# Calculated distance to the site's neighbours and change in volume per atom of point defects in crystals that contain cobalt

In this example we consider 9 point defects in crystals that contain cobalt. For each of them the distance to the site's neighbours and change in volume per atom were calculated at the PBEsol level using VASP 6.6.1, and the results are collected in the following table.

```
crystal      crystal structure                      defect  mean distance to neighbours (Å)  change in volume (%)
Ti5In2CoN2              I4/mmm                      20% Zr                            2.254                  4.47
Ti3Co3Si2Ge                P-6  Sb-doped, cell of 27 atoms                            2.628                  2.73
NbCoPb            half-Heusler  Zr-doped, cell of 24 atoms                            2.650                  1.11
HfCo2Si2                I4/mmm  Ge-doped, cell of 25 atoms                            2.291                  0.78
TaAlCo2                 P4/mmm                    6.25% Cu                            2.670                  0.50
Al2CoRu                   R-3m  Fe-doped, cell of 32 atoms                            2.684                  0.33
Ga4FeCo3                P4/mmm                      25% Al                            2.466                 −0.33
Co3Rh3Ru2                 P3m1                    16.7% Zn                            2.587                 −0.49
Co2NiPt                   P3m1                      25% Fe                            2.581                 −2.74
```

We find no clear connection between change in volume per atom and distance to the site's neighbours among these crystals. Among these crystals, the distance to the site's neighbours is largest for Fe-doped Al2CoRu and smallest for Ti5In2CoN2 with 20% Zr, with values of 2.684 Å and 2.254 Å respectively.